Here we list minimum direct gap and ionisation energy for 10 films that contain aluminium. The calculations used PBE and were run in CP2K. Before these calculations, all structures had been relaxed with r2SCAN.

| crystal | crystal structure | film | minimum direct gap (eV) | ionisation energy (eV) |
|---|---|---|---|---|
| Al2O3(100) | C2/m | 17.4 Å | 4.8 | 7.0 |
| Li3Al2GaO6(010) | C2/m | 12.8 Å | 3.5 | 6.0 |
| Al2BAsP2(100) | Imm2 | 7.3 Å | 1.0 | 5.5 |
| Al7As5P2(110) | – | 14 Å, P at the surface | 1.4 | 5.4 |
| GaAlAs2(010) | Cm | 10.0 Å | 1.6 | 5.3 |
| AlGa2As3(100) | Imm2 | 10.0 Å | 1.3 | 5.0 |
| Al7Sb2As5(110) | – | 14 Å, Sb at the surface | 1.0 | 4.7 |
| AlGa2Sb3(11-20) | P3m1 | 8.8 Å | 1.1 | 4.7 |
| AlGa2InSb4(11-20) | R3m | 8.8 Å | 1.0 | 4.6 |
| LuScAlN3(010) | Imm2 | 9.0 Å | 0.6 | 3.5 |

Sorting by minimum direct gap roughly sorts by ionisation energy too. Crystals with a larger minimum direct gap mostly have a higher ionisation energy. AlGa2As3(100) is an exception. Its minimum direct gap is larger than that of Al2BAsP2(100) (1.3 eV against 1.0 eV). Yet its ionisation energy is lower: 5.0 eV against 5.5 eV. The minimum direct gap is largest for Al2O3(100) and smallest for LuScAlN3(010). The values are 4.8 eV and 0.6 eV.